Computed density of states near the Fermi level, change in volume per atom, distance to the site's neighbours and substitution energy of boron-doped crystals that contain carbon

The density of states near the Fermi level, change in volume per atom, distance to the site's neighbours and substitution energy given here for 10 boron-doped crystals that contain carbon were obtained by calculation, using PBEsol as implemented in the unnamed plane-wave code.

```
crystal      crystal structure                     defect  DOS within 0.4 eV of the Fermi level (states/eV per atom)  change in volume (%)  mean distance to neighbours (Å)  substitution energy (eV)
Nb6AlSiC4                P-6m2  B-doped, cell of 48 atoms                                                      0.362                 0.330                             2.23                     −0.01
Ti4C3N                    R-3m  B-doped, cell of 32 atoms                                                      0.188                 1.024                             2.17                      2.92
Si3GeC                      Cm  B-doped, cell of 30 atoms                                                      0.093                 0.590                             2.06                     −0.74
NbWSi2C4                  P3m1  B-doped, cell of 32 atoms                                                      0.356                 0.865                             2.09                      0.58
TaCr3CN3                  P3m1  B-doped, cell of 32 atoms                                                      0.502                 0.590                             2.17                      0.54
Sc2C                 CdI2 type  B-doped, cell of 27 atoms                                                      0.848                 1.545                             2.33                      1.42
Si9C                       R3m  B-doped, cell of 40 atoms                                                      0.095                 0.278                             2.00                     −1.02
NbSi3C4                   P3m1  B-doped, cell of 32 atoms                                                      0.283                 0.569                             2.07                      0.85
TiVRuC                   P-3m1  B-doped, cell of 32 atoms                                                      0.699                 0.580                             2.12                      1.50
Pt2Si3Sn2C3               P3m1  B-doped, cell of 40 atoms                                                      0.242                 0.311                             1.95                      0.38
```

B-doped Sc2C has the highest density of states near the Fermi level in this set, 0.848 states/eV per atom, while B-doped Si3GeC has the lowest, 0.093 states/eV per atom. Looking at the density of states near the Fermi level and the distance to the site's neighbours side by side, the two tend to rise together. Not every pair follows the trend. B-doped NbWSi2C4, whose density of states near the Fermi level is higher than that of B-doped Ti4C3N (0.356 states/eV per atom versus 0.188 states/eV per atom), has a distance to the site's neighbours of 2.09 Å, which is smaller than the 2.17 Å found for B-doped Ti4C3N. The mean density of states near the Fermi level is 0.238 states/eV per atom for the 6 crystals that contain silicon and 0.559 states/eV per atom for all the others.

The defects are neutral, and their energies are for atoms exchanged with the pure elements.